Calculated volume per atom, Fermi velocity and density for crystals that contain lithium

Listed here are 7 crystals that contain lithium with their volume per atom, Fermi velocity and density. These are calculated values, obtained with LDA in ABINIT, not measurements.

```
crystal  structure  volume per atom (Å³)  mean Fermi velocity (×10⁵ m/s)  density (g/cm³)
LiNi2Si    Heusler                  9.92                            5.50             6.38
LiPd2Si    Heusler                 12.31                            7.72             8.36
Li2CuGe      F-43m                 12.09                            9.66             5.15
Li2AuGe      F-43m                 13.97                            9.91             8.42
LiAl2Pt    Heusler                 13.37                           10.04             7.95
LiGa2Pt    Heusler                 13.67                           10.80            10.37
LiIn2Pt    Heusler                 16.72                           10.89            10.72
```

The volume per atom and the Fermi velocity tend to go together here. Where the volume per atom is larger, the Fermi velocity is mostly higher as well. One exception is LiPd2Si. Its volume per atom is larger than that of Li2CuGe (12.31 Å³ against 12.09 Å³), yet its Fermi velocity is lower (7.72 ×10⁵ m/s against 9.66 ×10⁵ m/s).